This section reports the volume per atom and density of 16 crystals of space group I-42m that contain oxygen. The values were computed at the PET-OMat-S level using UPET. The mean atomic mass is not a calculated result. It follows directly from the chemical formula.

```
crystal,volume per atom (Å³),density (g/cm³),mean atomic mass (u)
CaBe3O4,8.978,3.031,16.4
Li3PO4,9.880,2.433,14.5
LuYAl2O6,10.135,6.780,41.4
LaTiAl2O6,10.298,5.430,33.7
LaLuAl2O6,10.590,7.273,46.4
CaLi2GeO4,11.299,3.501,23.8
Zr3TiO8,11.317,5.497,37.5
Zr2HfNbO8,11.324,7.110,48.5
Hf3SnO8,11.425,9.473,65.2
HfSn3O8,11.751,7.803,55.2
Li3NbO4,11.831,3.118,22.2
BaHfGa2O6,12.011,7.621,55.1
LaYTi2O6,12.078,5.768,42.0
NaHf2FeO6,12.337,7.158,53.2
MgZn3O4,12.349,4.781,35.6
Cu2GeO4,12.378,5.054,37.7
```

The density ranges from 2.433 g/cm³ for Li3PO4 to 9.473 g/cm³ for Hf3SnO8. Where the mean atomic mass is higher, the density is mostly higher too. The tendency does not hold for Zr2HfNbO8 and LaLuAl2O6. Of the two, Zr2HfNbO8 has the higher mean atomic mass, at 48.5 u compared with 46.4 u. Its density, however, is lower: 7.110 g/cm³ compared with 7.273 g/cm³. Among the 3 entries that contain lithium, the mean density is 3.017 g/cm³. Among the other entries, it is 6.368 g/cm³.